## Comparing density and lattice parameter a in crystals with the cubic perovskite structure

The table below collects the density and lattice parameter a for 10 crystals with the cubic perovskite structure, computed with LDA in VASP. Unlike the other columns, the mean atomic mass follows from the formula alone.

```
crystal  mean atomic mass (u)  density (g/cm³)  a (Å)
FePbO3                  62.21            9.681   3.76
TiHgO3                  59.29            8.759   3.83
BaFeO3                  48.23            6.977   3.86
PbTiO3                  60.61            8.566   3.89
BaMoO3                  56.26            7.332   3.99
SrHfO3                  62.82            7.791   4.06
RbTeO3                  52.21            6.385   4.08
SrIrS3                  75.20            6.137   4.67
TlSnCl3                 85.89            4.620   5.36
CsPbBr3                115.96            4.969   5.79
```

Most of the time, the crystal with the larger lattice parameter a is the one with the lower density. One exception is SrHfO3 against BaFeO3: SrHfO3 has the larger lattice parameter a (4.06 Å against 3.86 Å), yet its density is higher, 7.791 g/cm³ against 6.977 g/cm³.